A survey of crystals of space group P3m1: computed maximum zone-centre phonon frequency without LO shift, elastic constant C12 and elastic constant C44

For 15 crystals of space group P3m1, the maximum zone-centre phonon frequency without LO shift, elastic constant C12 and elastic constant C44 listed in the table are results of calculations carried out with the unnamed plane-wave code at the PBEsol level.

```json
[
  {"crystal": "Hg4SeS3", "max. phonon at Γ, no LO shift (cm⁻¹)": 275.3, "C12 (GPa)": 50.33, "C44 (GPa)": 13},
  {"crystal": "MgZnCd2S4", "max. phonon at Γ, no LO shift (cm⁻¹)": 367.0, "C12 (GPa)": 50.82, "C44 (GPa)": 17},
  {"crystal": "SrZnCdAs2", "max. phonon at Γ, no LO shift (cm⁻¹)": 190.9, "C12 (GPa)": 36.68, "C44 (GPa)": 17},
  {"crystal": "Zn5HgTe5S", "max. phonon at Γ, no LO shift (cm⁻¹)": 307.9, "C12 (GPa)": 38.02, "C44 (GPa)": 18},
  {"crystal": "Ge11Pb", "max. phonon at Γ, no LO shift (cm⁻¹)": 277.1, "C12 (GPa)": 40.43, "C44 (GPa)": 30},
  {"crystal": "VGaC2", "max. phonon at Γ, no LO shift (cm⁻¹)": 673.7, "C12 (GPa)": 214.52, "C44 (GPa)": 33},
  {"crystal": "AlGa5As2P4", "max. phonon at Γ, no LO shift (cm⁻¹)": 454.5, "C12 (GPa)": 42.85, "C44 (GPa)": 40},
  {"crystal": "TaAlN2", "max. phonon at Γ, no LO shift (cm⁻¹)": 677.4, "C12 (GPa)": 120.90, "C44 (GPa)": 46},
  {"crystal": "TiAl2Pt", "max. phonon at Γ, no LO shift (cm⁻¹)": 338.4, "C12 (GPa)": 102.33, "C44 (GPa)": 54},
  {"crystal": "AlGa2In3N6", "max. phonon at Γ, no LO shift (cm⁻¹)": 742.6, "C12 (GPa)": 107.63, "C44 (GPa)": 57},
  {"crystal": "Al6Cu3Ir", "max. phonon at Γ, no LO shift (cm⁻¹)": 386.7, "C12 (GPa)": 88.20, "C44 (GPa)": 74},
  {"crystal": "TaRuCN", "max. phonon at Γ, no LO shift (cm⁻¹)": 667.1, "C12 (GPa)": 151.46, "C44 (GPa)": 83},
  {"crystal": "MoSi2C3", "max. phonon at Γ, no LO shift (cm⁻¹)": 790.1, "C12 (GPa)": 133.00, "C44 (GPa)": 96},
  {"crystal": "ZrMo2CN2", "max. phonon at Γ, no LO shift (cm⁻¹)": 659.8, "C12 (GPa)": 195.80, "C44 (GPa)": 114},
  {"crystal": "V3Al2WC2", "max. phonon at Γ, no LO shift (cm⁻¹)": 710.0, "C12 (GPa)": 77.93, "C44 (GPa)": 158}
]
```

At one end of the range of elastic constants C44 stands V3Al2WC2 with 158 GPa, at the other Hg4SeS3 with 13 GPa. The data suggest that the elastic constant C44 is generally higher in crystals whose maximum zone-centre phonon frequency without LO shift is higher. One pair that goes against it is VGaC2 and Al6Cu3Ir. Although VGaC2 has the higher maximum zone-centre phonon frequency without LO shift, 673.7 cm⁻¹ compared with 386.7 cm⁻¹, its elastic constant C44 of 33 GPa is lower than the 74 GPa of Al6Cu3Ir. The 5 crystals that contain carbon have a mean elastic constant C44 of 97 GPa, compared with 37 GPa for the remainder.